Computed surface energy, density of states near the Fermi level and mean nearest-neighbour distance of films with (001) faces that contain germanium

The following table reports calculated values of the surface energy, density of states near the Fermi level and mean nearest-neighbour distance for 12 films with (001) faces that contain germanium, obtained at the r2SCAN level in the unnamed code.

```
crystal           crystal structure    film  surface energy (J/m²)  DOS within 0.2 eV of the Fermi level (states/eV per atom)  mean nearest-neighbour distance (Å)
Ni2SiGe(001)                   P2_1   9.2 Å                   0.70                                                       0.28                                2.288
CoIrSiGe(001)                  P2_1  14.1 Å                   1.45                                                       0.60                                2.332
NiGe(001)                      Pnma   8.8 Å                   1.57                                                       0.44                                2.335
NiPtSiGe(001)                  P2_1  14.1 Å                   1.18                                                       0.34                                2.340
HfCo4Ge6(001)                 I-42m  12.8 Å                   1.29                                                       0.41                                2.340
NiRuGe2(001)                   P2_1   9.5 Å                   1.94                                                       0.53                                2.375
RhGe(001)                     P2_13   7.3 Å                   1.25                                                       0.59                                2.472
WGe(001)                      P2_13   7.5 Å                   1.80                                                       0.47                                2.524
TiSiGe(001)                    C2/c  10.8 Å                   1.79                                                       0.58                                2.533
YGe3(001)                      Cmcm   7.8 Å                   0.94                                                       0.36                                2.588
Ta2NbSi2Ge4(001)               C222   6.7 Å                   1.97                                                       0.92                                2.623
ThGe2(001)                     Cmcm   7.9 Å                   0.98                                                       0.40                                2.720
```

Of the crystals in the table, Ta2NbSi2Ge4(001) has the highest density of states near the Fermi level, at 0.92 states/eV per atom, while Ni2SiGe(001) has the lowest, at 0.28 states/eV per atom. In most of these crystals a higher surface energy is matched by a higher density of states near the Fermi level, although this holds as a tendency rather than a rule. A counterexample is provided by NiGe(001), whose surface energy is higher than that of RhGe(001) (1.57 J/m² against 1.25 J/m²) while its density of states near the Fermi level is lower (0.44 states/eV per atom against 0.59 states/eV per atom). Although the surface energies of NiRuGe2(001) (1.94 J/m²) and Ta2NbSi2Ge4(001) (1.97 J/m²) are almost equal, their densities of states near the Fermi level differ markedly, at 0.53 states/eV per atom and 0.92 states/eV per atom.